**Defect formation energy, outward shift of the neighbours and maximum shift of a host atom of selected point defects in crystals that contain selenium**

The defect formation energy, outward shift of the neighbours and maximum shift of a host atom of 9 point defects in crystals that contain selenium were determined by PET-OMat-S+D3(BJ) calculations in UPET 0.3.1 and are presented below.

```
crystal	crystal structure	defect	defect formation energy (eV)	mean outward shift of neighbours (Å)	max. shift of a host atom (Å)
Cd3TeSeS	P3m1	Se vacancy, −1.5% biaxial strain in the (0001) plane, cell of 23 atoms	2.532	-0.30	0.797
Ga3InTe2Se2	P3m1	In-on-Te antisite (next to 3 Ga), cell of 32 atoms	2.032	-0.15	0.150
Bi2Sb2Te5Se	R3m	Bi vacancy (site 1 of 2), cell of 29 atoms	2.001	-0.07	0.211
Bi4Te3Se3	R3m	Te-on-Bi antisite (site 3 of 4), cell of 30 atoms	1.106	-0.05	0.078
W2Se3S	C2/m	Se vacancy (site 3 of 3), cell of 23 atoms	3.213	-0.05	0.064
BiSb5Te6Se3	Cm	Se-on-Sb antisite (site 1 of 5), cell of 30 atoms	0.909	-0.03	0.307
WMoSe3S	P3m1	Mo-on-W antisite, cell of 24 atoms	-0.371	0.00	0.008
GeSeS	P3m1	Se-on-S antisite (site 1 of 2), cell of 24 atoms	0.243	0.03	0.046
Hf2Se3S	P-3m1	Se-on-S antisite, cell of 36 atoms	0.540	0.05	0.050
```

Among the crystals considered, the Se vacancy in Cd3TeSeS has the largest maximum shift of a host atom (0.797 Å), while the Mo-on-W antisite in WMoSe3S has the smallest (0.008 Å). A larger outward shift of the neighbours is, for the most part, accompanied by a smaller maximum shift of a host atom. This tendency is not without exceptions. Although the Se-on-Sb antisite in BiSb5Te6Se3 has the larger outward shift of the neighbours (−0.03 Å against −0.15 Å for the In-on-Te antisite in Ga3InTe2Se2), its maximum shift of a host atom of 0.307 Å is larger than that of the In-on-Te antisite in Ga3InTe2Se2, 0.150 Å. Likewise, the Se-on-S antisite in Hf2Se3S does not follow the trend when compared with the Mo-on-W antisite in WMoSe3S: its outward shift of the neighbours is larger (0.05 Å against 0.00 Å), whereas its maximum shift of a host atom, at 0.050 Å, is larger than the 0.008 Å of the Mo-on-W antisite in WMoSe3S. The mean maximum shift of a host atom is 0.309 Å for the 5 crystals that contain tellurium and 0.042 Å for all others.

Only neutral defects are treated, and the energies are referenced to the pure elements as the source and sink of exchanged atoms.